Table contents: elastic constant C33, elastic constant C12 and formation energy of 18 crystals of four elements, from SevenNet-0 calculations performed with SevenNet 0.13.0.

```
crystal,structure,C33 (GPa),C12 (GPa),formation energy (eV/atom)
NaAuC2N2,R-3,90.9,11.68,-0.112
Al2In4Sb5As,P3m1,69.2,33.18,-0.144
Co2Ni2SiGe,P3m1,291.4,226.95,-0.363
NbMoSiC,P-6m2,270.2,193.39,-0.466
Al4CoAgRu2,R-3m,219.0,145.06,-0.513
Ti2CoNi2Si4,P3m1,203.3,128.06,-0.630
Al6Co2NiRu3,P-3m1,307.9,160.82,-0.688
Al4Ni2PtRu,R-3m,254.5,155.56,-0.819
ZnPdPb2O6,R3,101.3,114.63,-0.868
Li2IrOsO6,R-3,182.2,87.18,-1.269
ZrHfCN,P4/mmm,506.1,206.57,-1.393
Sr2RuPbO6,P4/mmm,192.2,107.82,-1.688
Zn4SiGeO8,P3m1,282.9,118.98,-1.710
K2NbBiO6,P4/mmm,250.1,36.41,-1.780
TiTaPb2O6,P4/mmm,257.9,103.38,-2.243
ScAl2InO6,P-3m1,293.0,142.32,-2.805
ZrHf2NbO8,P-42m,209.9,128.91,-3.163
Lu2YAlO6,R-3,190.9,122.03,-3.380
```

The formation energy of NaAuC2N2, -0.112 eV/atom, is the maximum of the set. The minimum, -3.380 eV/atom, belongs to Lu2YAlO6. The data give no consistent trend linking elastic constant C33 to formation energy. Averaged over the 9 crystals that contain oxygen, the formation energy is -2.101 eV/atom. The other crystals average -0.570 eV/atom.